### Computed lattice parameter c, minimum direct gap and volume per atom across crystals of space group C222_1 that contain oxygen

What follows is a table of lattice parameter c, minimum direct gap and volume per atom for 7 crystals of space group C222_1 that contain oxygen, computed with PBE in CP2K 2026.2.

| crystal | c (Å) | minimum direct gap (eV) | volume per atom (Å³) |
|---|---|---|---|
| SnO2 | 9.823 | 1.968 | 23.55 |
| SnSiO4 | 7.604 | 2.968 | 17.08 |
| GeO2 | 8.733 | 3.188 | 16.97 |
| AlPO4 | 7.143 | 5.428 | 15.52 |
| Y3TaO7 | 7.460 | 3.924 | 13.53 |
| Li2HgGeO4 | 6.565 | 1.504 | 13.25 |
| CO2 | 6.873 | 6.851 | 8.18 |

Mostly, the crystals with a larger volume per atom also show a larger lattice parameter c. SnSiO4 goes against this: its volume per atom is larger than that of GeO2 (17.08 Å³ against 16.97 Å³), yet its lattice parameter c is smaller, 7.604 Å against 8.733 Å. For Li2HgGeO4 the lattice parameter c is 6.565 Å, the smallest in the set, whereas SnO2 reaches 9.823 Å, the largest.